Electron affinity and ionisation energy of films that contain gallium

Here we compare 8 films that contain gallium. For each one the table gives the electron affinity and ionisation energy. The values come from optB88-vdW calculations in SIESTA. Before these calculations we relax all structures with PBEsol.

```
crystal            crystal structure    film  electron affinity (eV)  ionisation energy (eV)
TaGaO4(110)                 I4_1/amd   6.8 Å                   4.644                     7.7
AlGaO3(10-11)                    R-3   4.0 Å                   3.850                     6.5
GaIn2P3(11-20)                  P3m1   4.1 Å                   3.618                     5.4
AlGa2In2P5(010)                 Imm2   4.0 Å                   3.739                     5.4
GaIn4P5(100)                    Imm2   4.1 Å                   3.620                     5.4
Ga2InP3(010)                    Imm2  17.7 Å                   4.393                     5.3
AlGa3In2N6(10-10)               P31m   4.9 Å                   4.526                     5.3
GaBP2(11-20)                    P3m1   7.0 Å                   4.210                     5.2
```

At the top of the electron affinity scale stands TaGaO4(110), with 4.644 eV. At the bottom stands GaIn2P3(11-20), with 3.618 eV. We find no clear link between the ionisation energy and the electron affinity in these crystals.